**Minimum optical phonon frequency, maximum zone-centre phonon frequency without LO shift, band gap and formation energy of crystals of space group P2_1/m**

The minimum optical phonon frequency, maximum zone-centre phonon frequency without LO shift, band gap and formation energy given here for 11 crystals of space group P2_1/m were calculated, with r2SCAN as the method and the unnamed code as the code.

```
crystal   min. optical phonon at Γ (cm⁻¹)  max. phonon at Γ, no LO shift (cm⁻¹)  band gap (eV)  formation energy (eV/atom)
BaTiO3                               54.0                                820.27           4.40                       −3.34
Sc2Si2O7                            148.2                               1065.78           5.12                       −3.38
SiGeSn2                              47.6                                370.79           0.21                        0.07
Zr2N2O                               38.6                                683.28           1.38                       −2.31
SrTiO3                               62.8                                842.03           4.49                       −3.38
NbMo                                180.7                                246.43           0.00                       −0.08
GeSO3                                69.7                                939.19           3.81                       −1.12
SiSn2C                               63.6                                710.50           0.00                        0.47
HfTiS4                               60.6                                361.31           0.95                       −1.56
PdPtSi2                              56.8                                395.75           0.00                       −0.62
SiSn2Pb                              25.9                                326.53           0.00                        0.18
```

If we take only the 5 crystals that contain oxygen, the mean band gap is 3.84 eV, compared with 0.19 eV for the remaining ones. In most cases, the crystal with the higher formation energy has the smaller band gap. Against the tendency, the band gap of SiGeSn2 is larger than that of PdPtSi2 (0.21 eV against 0.00 eV), even though SiGeSn2 has the higher formation energy (0.07 eV/atom against −0.62 eV/atom).